The table below lists the volume per atom and density of 12 elemental crystals, which I calculated with revPBE+D3(BJ) in VASP.

```
crystal	structure	volume per atom (Å³)	density (g/cm³)
Se	P3_121	23.39	5.61
Cu	Cmcm	11.62	9.08
In	I4/mmm	25.71	7.42
Cl	Cmce	27.60	2.13
Hf	fcc	21.60	13.72
Cu	fcc	11.04	9.56
Ag	fcc	16.46	10.88
Y	fcc	32.27	4.58
Sn	I4_1/amd	26.79	7.36
Sn	I4/mmm	26.04	7.57
I	I4/mmm	36.04	5.85
Sb	bcc	25.39	7.96
```

I find the largest volume per atom for I, at 36.04 Å³, and the smallest for Cu (fcc), at 11.04 Å³. On the whole, crystals with a higher density have a smaller volume per atom, though the rule is not strict. Compare Sn (I4/mmm) and Se. The density is 7.57 g/cm³ for Sn (I4/mmm) and 5.61 g/cm³ for Se, the volume per atom 26.04 Å³ and 23.39 Å³. Here the crystal with the higher density has the larger volume per atom, contrary to the trend. I find Sn (I4/mmm) denser than Se even though its atoms take up more room. This follows entirely from the mean atomic mass, which is 118.71 u for Sn (I4/mmm) and 78.97 u for Se.